The table below lists the minimum optical phonon frequency and shear modulus of 13 crystals of space group I-4, all calculated with PET-MAD-S 1.6 in UPET 0.3.1.

```
crystal,min. optical phonon at Γ (cm⁻¹),shear modulus (GPa)
Cu2HgSiS4,46.2,25
Al4GaP5,138.4,48
Ga5Sb4P,76.5,34
Cu2HgSiSe4,37.3,23
AlGaCu2Te4,56.9,24
LiZnPSe4,57.6,16
Tl2CuAgTe4,37.9,14
Cd4HgTe5,25.5,9
ZrSi4C5,239.6,101
LiAlGeO4,227.1,37
AlGaHgSe4,47.5,21
Cu2HgSiTe4,40.6,21
ZnCdCl4,54.9,3
```

As a rule of thumb, the shear modulus tends to be higher where the minimum optical phonon frequency is higher. There are exceptions. ZnCdCl4 goes against this: its minimum optical phonon frequency is higher than that of Cu2HgSiSe4 (54.9 cm⁻¹ against 37.3 cm⁻¹), yet its shear modulus is lower (3 GPa against 23 GPa). With only one element changing down its group, the minimum optical phonon frequency wanders up and down: Cu2HgSiS4 46.2 cm⁻¹, Cu2HgSiSe4 37.3 cm⁻¹, Cu2HgSiTe4 40.6 cm⁻¹.